## Point defects in crystals that contain zinc: distance to the site's neighbours, maximum gap near the Fermi level and change in volume per atom

Below are calculated values of the distance to the site's neighbours, maximum gap near the Fermi level and change in volume per atom for 8 point defects in crystals that contain zinc. The method throughout was HSE06, run in the unnamed plane-wave code.

| crystal | crystal structure | defect | mean distance to neighbours (Å) | max. gap near the Fermi level (eV) | change in volume (%) |
|---|---|---|---|---|---|
| Ca3Zn2Cu2P4 | P-3m1 | Sb-doped, cell of 33 atoms | 2.53 | 0.6 | 2.701 |
| Zn3Cd2Se4S | R3m | In-doped, cell of 40 atoms | 2.59 | 1.4 | 0.995 |
| Mg2ZnSe2S | Cmc2_1 | Sb-doped, cell of 48 atoms | 2.75 | 1.5 | 1.156 |
| Cu2ZnSnS4 | I-4 | 20% Si | 2.16 | 1.6 | -1.867 |
| Ba3ZnN2O | P4/mmm | As-doped, cell of 28 atoms | 2.19 | 1.7 | 5.146 |
| ZnTe | zinc blende | 12.5% Cd | 2.78 | 2.0 | 2.643 |
| ZnO | rock salt | Se-doped, cell of 54 atoms | 2.37 | 2.1 | 3.421 |
| ZnGa2O4 | spinel | B-doped, cell of 56 atoms | 1.57 | 4.1 | -1.264 |

In this table there is no clear relation between distance to the site's neighbours and change in volume per atom. Change in volume per atom runs from -1.867 % for Cu2ZnSnS4 with 20% Si up to 5.146 % for As-doped Ba3ZnN2O. Distance to the site's neighbours hardly separates Cu2ZnSnS4 with 20% Si from As-doped Ba3ZnN2O (2.16 Å and 2.19 Å), whereas change in volume per atom does so clearly (-1.867 % and 5.146 %).